Calculated band gaps for crystals of space group P4_2/mnm that contain oxygen

Calculated data: band gaps of 8 crystals of space group P4_2/mnm that contain oxygen. Method: r2SCAN. Program: Quantum ESPRESSO 7.5. Relaxation of the structures was done earlier, with PBE. Unlike the other columns, the mean atomic mass is derived from the formula.

```
crystal  band gap (eV)  mean atomic mass (u)
HfO2             4.183                 70.16
MoO2             0.000                 42.65
ZrO2             4.111                 41.07
ZnO              1.191                 40.69
Li3AuO3          2.172                 37.97
TiO2             2.317                 26.62
Li3AgO3          1.485                 25.24
Li3CuO3          1.302                 18.91
```

The band gap does not follow the mean atomic mass in any clear way in these data. Band gap ranges from 0.000 eV for MoO2 to 4.183 eV for HfO2. Similar mean atomic mass does not mean similar band gap here. ZrO2 and ZnO have 41.07 u and 40.69 u, but 4.111 eV and 1.191 eV.